This table collects the calculated mean nearest-neighbour distance, minimum optical phonon frequency and maximum zone-centre phonon frequency without LO shift of 11 crystals of three elements. All values come from PET-OMAD-S calculations carried out in UPET.

```
crystal           structure  mean nearest-neighbour distance (Å)  min. optical phonon at Γ (cm⁻¹)  max. phonon at Γ, no LO shift (cm⁻¹)
W3MoO12                 R-3                                1.899                           -236.5                                 994.5
TaMo3C4                Cmmm                                2.177                           -182.0                                 708.7
NbWO5                  I4mm                                1.872                           -174.3                                 964.6
CaTiO3     cubic perovskite                                2.079                           -131.0                                 574.2
Hf3Ge5Sn2               R3m                                2.620                            -26.1                                 225.2
PbClF          half-Heusler                                2.814                             34.0                                 196.0
Cu3AuSb4               P2/m                                2.635                             42.0                                 222.9
ZnNiAu2              P4/mmm                                2.705                             76.5                                 200.6
LuYO3                  P3m1                                2.246                             92.3                                 486.4
NbWSi4                 Cmme                                2.625                            117.1                                 386.0
TiCu2Pt             Heusler                                2.578                            163.0                                 245.5
```

The maximum zone-centre phonon frequencies without LO shift and mean nearest-neighbour distances broadly run in opposite directions: crystals with a higher maximum zone-centre phonon frequency without LO shift mostly show a smaller mean nearest-neighbour distance. One departure from the tendency involves W3MoO12 and NbWO5. Although W3MoO12 has the higher maximum zone-centre phonon frequency without LO shift of the two, at 994.5 cm⁻¹ against 964.6 cm⁻¹, its mean nearest-neighbour distance of 1.899 Å is larger than the 1.872 Å of NbWO5. The values of mean nearest-neighbour distance span the interval between NbWO5, with 1.872 Å, and PbClF, with 2.814 Å. Frequencies listed as negative in the table are imaginary. Where they occur, the structure is not stable in the form given.